### A survey of maximum zone-centre phonon frequency without LO shift and density of states near the Fermi level in crystals that contain tantalum

For 13 crystals that contain tantalum, the maximum zone-centre phonon frequency without LO shift and density of states near the Fermi level were calculated with PBE, using VASP. The results are collected in the table that follows. The column for mean atomic mass stands apart from the others, since it is obtained from the formula alone.

```
crystal    structure  max. phonon at Γ, no LO shift (cm⁻¹)  DOS within 0.2 eV of the Fermi level (states/eV per atom)  mean atomic mass (u)
Zr2TaNbN4      P-6m2                                   637                                                      0.394                    64
TaW3            P2/m                                   204                                                      0.348                   183
TaCrC2        P4/mmm                                   640                                                      0.501                    64
HfTa2C3       I4/mmm                                   638                                                      0.292                    96
TaNb3C4        Pm-3m                                   584                                                      0.351                    63
Ta2B       CdI2 type                                   636                                                      0.746                   124
Ta2ZnGe         Pmmm                                   223                                                      0.478                   125
Hf2Ta3C5      I4/mmm                                   637                                                      0.287                    96
HfTaC           P3m1                                   594                                                      0.955                   124
TaAl2Cu       I4/mmm                                   334                                                      1.099                    75
Ta2NbC3       I4/mmm                                   613                                                      0.286                    82
TaSi2         I4/mmm                                   338                                                      0.280                    79
Ta2VSi6         C222                                   415                                                      0.400                    65
```

The spread in density of states near the Fermi level is bounded by TaSi2, at 0.280 states/eV per atom, and TaAl2Cu, at 1.099 states/eV per atom. In this table, the maximum zone-centre phonon frequency without LO shift and the density of states near the Fermi level show no clear relation to each other.